Computed shear modulus, longitudinal speed of sound and maximum zone-centre phonon frequency without LO shift of crystals that contain cobalt

Using LAMMPS 22 Jul 2025 with EAM, we calculated the shear modulus, longitudinal speed of sound and maximum zone-centre phonon frequency without LO shift of 13 crystals that contain cobalt. Here are the numbers.

| crystal | shear modulus (GPa) | longitudinal speed of sound (km/s) | max. phonon at Γ, no LO shift (cm⁻¹) |
|---|---|---|---|
| Al5Co (P4/mmm) | 33.6 | 6.1 | 297.3 |
| Fe4CoPd5 (P4/mmm) | 56.8 | 5.0 | 248.9 |
| Co3Pd2 (C2/m) | 56.6 | 5.1 | 244.2 |
| Co3Ni2Pd5 (P3m1) | 53.5 | 4.8 | 281.0 |
| CoNiCu (P3m1) | 70.3 | 5.3 | 271.3 |
| FeCo2Ni4Pt (P-4m2) | 64.2 | 4.9 | 306.9 |
| Co3PdPt2 (P3m1) | 66.1 | 4.6 | 279.3 |
| Fe3CoNiPd (Cm) | 43.1 | 4.8 | 268.2 |
| FeCoPd (I4mm) | 45.0 | 4.8 | 259.0 |
| CoAgAu2 (C2/m) | 41.1 | 3.8 | 193.5 |
| CoNiPt2 (R-3m) | 62.6 | 4.3 | 253.1 |
| Fe3CoNiPt (Amm2) | 39.8 | 4.3 | 283.8 |
| Fe2Co3Ni2Pd (Pmm2) | 51.3 | 5.0 | 295.0 |

Comparing the longitudinal speed of sound with the shear modulus across the table shows no clear pattern.